Net spin moment per atom and Fermi velocity for a set of crystals that contain silver

This table holds the net spin moment per atom and Fermi velocity that I calculated for 11 crystals that contain silver. The calculations were done with LAK in VASP. The crystal structures were relaxed beforehand with PBEsol. I derived the mean atomic mass from each formula. It is not a calculated result.

```
crystal            net moment per atom (μB)  mean atomic mass (u)  mean Fermi velocity (×10⁵ m/s)
TbGaAg2 (Heusler)                     1.509                111.10                             7.0
AgRu (Cmmm)                           0.751                104.47                             6.8
InFeAgPd (F-43m)                      0.821                 96.24                             5.6
TiAg3 (I4/mmm)                        0.229                 92.87                             3.9
CoCuAgSn (F-43m)                      0.428                 87.26                             8.5
CoAg (WC type)                        0.863                 83.40                             6.2
CoAg (NiAs type)                      0.876                 83.40                             6.1
CoCuAg (P3m1)                         0.612                 76.78                             5.3
AlCo2Ag (Heusler)                     0.649                 63.18                             4.3
Ca2CoAg (P4/mmm)                      0.145                 61.74                             2.6
FeAgO2 (R-3m)                         0.576                 48.93                             1.9
```

The mean atomic mass and the Fermi velocity tend to rise together: a higher mean atomic mass usually comes with a higher Fermi velocity. An exception is TiAg3: its mean atomic mass (92.87 u) is higher than that of CoAg (WC type) (83.40 u), yet its Fermi velocity (3.9 ×10⁵ m/s) is lower than that of CoAg (WC type) (6.2 ×10⁵ m/s). I find the highest Fermi velocity for CoCuAgSn (8.5 ×10⁵ m/s) and the lowest for FeAgO2 (1.9 ×10⁵ m/s).